## Comparison of crystals of space group P4/mmm that contain boron by calculated basal-plane product of resistivity and mean free path, lattice parameter a, c-axis phonon-limited resistivity at 300 K and basal-plane Drude plasma energy

The table reports basal-plane product of resistivity and mean free path, lattice parameter a, c-axis phonon-limited resistivity at 300 K and basal-plane Drude plasma energy for 6 crystals of space group P4/mmm that contain boron. These values were not measured but calculated, with PBEsol in the unnamed plane-wave code.

```
crystal,basal-plane product of resistivity and mean free path (×10⁻¹⁶ Ω m²),a (Å),c-axis phonon-limited resistivity at 300 K (μΩ cm),basal-plane Drude plasma energy (eV)
TiTaB2,9.1,3.2013,6.13,6.32
TiVB2,8.6,3.0840,7.43,5.93
HfVB2,9.3,3.2105,9.37,5.87
ZrHfB2,7.1,3.4120,9.60,6.93
ZrVB2,9.6,3.2382,9.67,5.78
ZrHfSiB,11.6,3.5952,11.38,5.44
```

The lattice parameter a is largest for ZrHfSiB (3.5952 Å) and smallest for TiVB2 (3.0840 Å). In most cases, the c-axis phonon-limited resistivity at 300 K is higher where the lattice parameter a is larger. The tendency does not hold for TiTaB2 and TiVB2. With a lattice parameter a of 3.2013 Å, TiTaB2 exceeds TiVB2 (3.0840 Å), but its c-axis phonon-limited resistivity at 300 K, 6.13 μΩ cm, is lower than that of TiVB2, 7.43 μΩ cm. The c-axis phonon-limited resistivity at 300 K of TiTaB2 is 6.13 μΩ cm, that of HfVB2 is 9.37 μΩ cm, although their lattice parameters a are close, at 3.2013 Å and 3.2105 Å.